**Calculated formation energy, density and volume per atom: crystals of space group Amm2 that contain germanium**

The table below collects the formation energy, density and volume per atom for 12 crystals of space group Amm2 that contain germanium, computed with r2SCAN in the unnamed plane-wave code. The mean atomic mass column isn't a calculated result, since it simply follows from the formula.

```
crystal      formation energy (eV/atom)  mean atomic mass (u)  density (g/cm³)  volume per atom (Å³)
ZrSiGe2O8                         −2.38                 32.71            5.480                  9.91
WMoSi3Ge                          −0.27                 72.78            8.762                 13.79
Mo2SiGe3                          −0.17                 72.98            8.291                 14.62
Sr5CaGeSnO2                       −1.66                 70.15            4.534                 25.69
MgGeSnO5                          −2.04                 36.95            5.200                 11.80
W2Si3Ge                           −0.18                 87.43           10.507                 13.82
W4Si7Ge                           −0.24                 83.72           10.209                 13.62
ZrWSi2Ge2                         −0.15                 79.42            8.429                 15.65
ScZrGa2Ge2                        −0.57                 70.15            6.514                 17.88
BaSrCu2Ge6                        −0.35                 78.78            6.357                 20.58
CaGeSnPb5O2                       −0.56                129.94            8.668                 24.89
CrWSi2Ge2                          0.00                 72.88            8.943                 13.53
```

If we look down the formation energy column, CrWSi2Ge2 has the highest formation energy, 0.00 eV/atom, while ZrSiGe2O8 has the lowest formation energy, −2.38 eV/atom. Most of the time, the crystal with the higher density is also the one with the higher formation energy. One exception is WMoSi3Ge against Mo2SiGe3: WMoSi3Ge has the higher density (8.762 g/cm³ against 8.291 g/cm³), yet its formation energy is lower, −0.27 eV/atom against −0.17 eV/atom. If we take just the 4 crystals that contain oxygen, their formation energy averages −1.66 eV/atom, against −0.24 eV/atom for the other crystals.